We report band gap and ionisation energy of 6 films with (110) faces, all computed with PW91 using PySCF 2.15.1. All crystal structures had been relaxed with PBE prior to these calculations.

```
crystal       crystal structure    film  band gap (eV)  ionisation energy (eV)
SnPbTe2(110)             P4/mmm   9.7 Å          0.377                     4.3
AlSb(110)           zinc blende  19.8 Å          0.700                     4.8
InCuSe2(110)              I-42d   6.2 Å          0.869                     5.2
CdTe(110)           zinc blende   7.0 Å          1.580                     5.3
Rb2BrCl(110)             P4/mmm  11.6 Å          3.794                     5.4
SnSe2(110)                I-42d  22.3 Å          1.065                     6.2
```

Extremes of band gap: Rb2BrCl(110) at 3.794 eV and SnPbTe2(110) at 0.377 eV. Ionisation energy and band gap tend to increase together across the table. One departure: SnSe2(110) exceeds CdTe(110) in ionisation energy (6.2 eV against 5.3 eV), while its band gap of 1.065 eV is smaller than the 1.580 eV of CdTe(110).